Computed mean nearest-neighbour distance and formation energy of crystals of three elements

I calculated mean nearest-neighbour distance and formation energy for 8 crystals of three elements with SevenNet-l3i5+D3(BJ), using SevenNet. The results are collected in the table below. Unlike the other values, the mean atomic mass follows from the formula alone.

```
crystal,structure,mean nearest-neighbour distance (Å),mean atomic mass (u),formation energy (eV/atom)
AlBN2,P-6m2,1.67,16.45,-0.514
Si3CO8,C2,1.53,18.69,-2.305
MgGeO3,R-3,1.91,28.99,-2.229
ZrSi2N4,Cc,1.76,29.06,-1.204
BaSr3O8,Immm,1.87,44.02,-1.971
KTaO3,cubic perovskite,2.17,53.61,-2.742
Ga4SbAs3,Cm,2.48,78.18,-0.227
Ba2Hf7S16,R-3,2.57,81.48,-1.752
```

Sorting by mean nearest-neighbour distance shows a tendency: the crystals with a larger mean nearest-neighbour distance mostly have a higher mean atomic mass. This does not hold for AlBN2 and Si3CO8. Although AlBN2 has the larger mean nearest-neighbour distance (1.67 Å against 1.53 Å), its mean atomic mass of 16.45 u is lower than that of Si3CO8, 18.69 u.